Using VASP 6.6.1 at the rVV10 level, we have calculated the density of states near the Fermi level and mean nearest-neighbour distance of 14 crystals of three elements. The results are collected in the table below.

```
crystal   structure  DOS within 0.2 eV of the Fermi level (states/eV per atom)  mean nearest-neighbour distance (Å)
Si4GeSn3         P2                                                       0.04                                 2.52
GaAgO2         R-3m                                                       0.16                                 2.18
SiPbAs2         R3m                                                       0.19                                 2.51
Al4BiSb3       I4mm                                                       0.20                                 2.82
Ni2RuSi6      P-3m1                                                       0.29                                 2.39
ZrHfN2          R3m                                                       0.36                                 2.13
GeSb2S4        R-3m                                                       0.43                                 2.58
Ga2GeTe4       R-3m                                                       0.44                                 2.86
SiPbBi2         R3m                                                       0.48                                 2.89
CdPtSb3        I4mm                                                       0.51                                 2.86
TiAl3N4       P-43m                                                       0.52                                 1.93
ScVBr6        P-31m                                                       0.73                                 2.59
HfVP2          Imm2                                                       0.75                                 2.49
Re2TeS3        P3m1                                                       0.78                                 2.48
```

Across the table, the density of states near the Fermi level spans from 0.04 states/eV per atom in Si4GeSn3 up to 0.78 states/eV per atom in Re2TeS3. The mean nearest-neighbour distance and the density of states near the Fermi level do not appear to be related in any systematic way here.

For SiPbAs2 and HfVP2, the mean nearest-neighbour distance differs only slightly (2.51 Å versus 2.49 Å), while the density of states near the Fermi level differs clearly (0.19 states/eV per atom versus 0.75 states/eV per atom). Averaged over the 4 crystals that contain silicon, the density of states near the Fermi level is 0.25 states/eV per atom. For the other crystals the mean is 0.49 states/eV per atom.